## Crystals of space group P31m: elastic constant C12 and minimum optical phonon frequency

The table below lists the elastic constant C12 and minimum optical phonon frequency of 12 crystals of space group P31m, all calculated with PBEsol in the unnamed code.

| crystal | C12 (GPa) | min. optical phonon at Γ (cm⁻¹) |
|---|---|---|
| In5BN6 | 115.64 | 96.91 |
| Al6AsN5 | 114.58 | 168.55 |
| ScIn5N6 | 111.68 | 89.32 |
| Ga6PN5 | 107.31 | 120.10 |
| Ga6AsN5 | 102.54 | 110.50 |
| In6AsN5 | 88.08 | 69.84 |
| Ti5NbC3 | 61.88 | 206.00 |
| Al5InP6 | 58.90 | 81.97 |
| AlGa2In3P6 | 50.49 | 62.72 |
| Mg3Zn2CdSe6 | 43.70 | 46.82 |
| GaIn5As6 | 42.49 | 40.07 |
| Rb3As5O9 | 8.87 | -32.55 |

On the whole, the elastic constant C12 goes up with the minimum optical phonon frequency: where the minimum optical phonon frequency is higher, the elastic constant C12 tends to be higher too. Ti5NbC3 and In5BN6 go against this. Although Ti5NbC3 has the higher minimum optical phonon frequency of the two, 206.00 cm⁻¹ against 96.91 cm⁻¹, its elastic constant C12 is lower, 61.88 GPa against 115.64 GPa. Likewise, Ga6AsN5 has a higher minimum optical phonon frequency than ScIn5N6 (110.50 cm⁻¹ and 89.32 cm⁻¹, respectively), while its elastic constant C12 is lower (102.54 GPa against 111.68 GPa). In the table, a negative phonon frequency stands for an imaginary one. An imaginary frequency means that the structure is not stable in this form.